**Outward shift of the neighbours, defect formation energy and maximum shift of a host atom of point defects in crystals that contain nitrogen**

The table lists outward shift of the neighbours, defect formation energy and maximum shift of a host atom for 12 point defects in crystals that contain nitrogen, calculated with PET-OMat-S in UPET 0.3.1.

| crystal | crystal structure | defect | mean outward shift of neighbours (Å) | defect formation energy (eV) | max. shift of a host atom (Å) |
|---|---|---|---|---|---|
| AlGa3In2N6 | P3m1 | Ga vacancy (site 1 of 3), cell of 35 atoms | 0.3 | 6.935 | 0.41 |
| GaAl3N4 | P3m1 | Al vacancy (site 3 of 3), cell of 31 atoms | 0.2 | 8.763 | 0.22 |
| ScCu2N2Cl | P-6m2 | Cl vacancy, cell of 23 atoms | 0.2 | 1.162 | 0.15 |
| Sc4In3N7 | R-3m | N vacancy (site 1 of 4), cell of 41 atoms | 0.1 | 3.475 | 0.11 |
| B8PN7 | Cm | P-on-B antisite (site 4 of 8), cell of 48 atoms | 0.1 | 6.861 | 0.09 |
| Ti3CN2 | P-3m1 | N vacancy, cell of 23 atoms | 0.1 | 2.747 | 0.07 |
| Zr2HfN3 | P-3m1 | Zr-on-Hf antisite, cell of 24 atoms | 0.0 | 0.023 | 0.04 |
| WMoN2 | P3m1 | Mo-on-W antisite, cell of 36 atoms | 0.0 | −0.196 | 0.03 |
| Nb6C5N | P-31m | N-on-C antisite (site 3 of 3), cell of 36 atoms | 0.0 | −1.355 | 0.02 |
| TaNbVN3 | P3m1 | N vacancy (next to 3 Nb and 3 Ta), cell of 23 atoms | 0.0 | 3.777 | 0.02 |
| ZrTiN2 | R-3m | Ti-on-Zr antisite, cell of 28 atoms | 0.0 | 0.080 | 0.07 |
| GaIn3N4 | P-43m | Ga-on-In antisite, cell of 32 atoms | −0.2 | −0.874 | 0.16 |

The defect formation energy is highest for the Al vacancy in GaAl3N4, at 8.763 eV, and lowest for the N-on-C antisite in Nb6C5N, at −1.355 eV. Where the defect formation energy is higher, the outward shift of the neighbours is mostly larger as well. One exception is the N vacancy in TaNbVN3 compared with the Cl vacancy in ScCu2N2Cl: its defect formation energy is higher (3.777 eV against 1.162 eV), but its outward shift of the neighbours is smaller (0.0 Å against 0.2 Å). The 3 crystals that contain gallium have a mean defect formation energy of 4.941 eV, the others one of 1.842 eV.